### Films that contain oxygen: ionisation energy, minimum direct gap and electron affinity

The following table collects ionisation energy, minimum direct gap and electron affinity for 10 films that contain oxygen. These are calculated values, obtained with HSE06@PBE using GPAW. The crystal structures were relaxed beforehand with PBEsol, a different method from the one used for these values.

```
crystal         crystal structure                     film  ionisation energy (eV)  minimum direct gap (eV)  electron affinity (eV)
SrSnO2(010)                P2_1/m                    6.6 Å                   4.609                    3.365                    1.59
MgCd2O3(11-20)               P3m1                    5.1 Å                   6.746                    2.555                    4.20
MgZnCdO3(010)                  Cm                   10.0 Å                   7.089                    2.884                    4.24
ZnO(110)              zinc blende                    9.7 Å                   7.516                    2.785                    4.73
In2O3(0001)                  R-3c                   14.5 Å                   7.545                    2.682                    4.86
AlGa2InO6(100)                  –  12 Å, In at the surface                   7.772                    3.987                    3.78
Al2O3(0001)                     –  13 Å, Al at the surface                   7.911                    6.582                    1.33
LuNbO4(110)              I4_1/amd                    7.6 Å                   8.707                    5.623                    3.08
GeSnO4(001)                P2_1/c                    5.1 Å                   8.732                    2.572                    6.17
HfSiO4(100)                P4/nbm                    5.0 Å                   8.753                    6.500                    2.41
```

If we compare the minimum direct gap with the electron affinity, we see a general tendency for a larger minimum direct gap to come with a smaller electron affinity. ZnO(110) and MgCd2O3(11-20) are one example that goes against this tendency. ZnO(110) has the larger minimum direct gap (2.785 eV against 2.555 eV), but its electron affinity is larger: 4.73 eV against 4.20 eV. Although MgCd2O3(11-20) and GeSnO4(001) differ little in minimum direct gap (2.555 eV against 2.572 eV), their electron affinities are clearly apart: 4.20 eV against 6.17 eV. Of all the crystals listed, Al2O3(0001) has the largest minimum direct gap, at 6.582 eV. The smallest minimum direct gap belongs to MgCd2O3(11-20), at 2.555 eV.